# Crystals of space group Imm2: calculated transverse speed of sound, bulk modulus and volume per atom

For 10 crystals of space group Imm2, the table gives the transverse speed of sound, bulk modulus and volume per atom as we calculate them with PET-OMat-S, using UPET 0.3.1.

| crystal | transverse speed of sound (km/s) | bulk modulus (GPa) | volume per atom (Å³) |
|---|---|---|---|
| In3SbAs2 | 2.03 | 42.8 | 31.8 |
| Sc2AlN3 | 4.20 | 149.9 | 13.2 |
| TaNbV2O8 | 3.70 | 201.0 | 11.6 |
| Ni2PdPt2 | 2.02 | 204.8 | 13.8 |
| Si2Ge3Sn | 3.02 | 60.4 | 24.5 |
| GaInBN3 | 3.42 | 189.9 | 10.7 |
| Ga2InN3 | 3.68 | 147.0 | 13.1 |
| Ga3SbAs2 | 2.60 | 53.4 | 25.8 |
| Al3SbAs2 | 3.05 | 60.2 | 25.6 |
| Ga7As2P3N2 | 3.29 | 83.6 | 18.7 |

As a tendency, the table pairs a higher transverse speed of sound with a smaller volume per atom. Sc2AlN3 and GaInBN3 go against this tendency: Sc2AlN3 has the higher transverse speed of sound (4.20 km/s against 3.42 km/s), yet its volume per atom is larger, 13.2 Å³ against 10.7 Å³.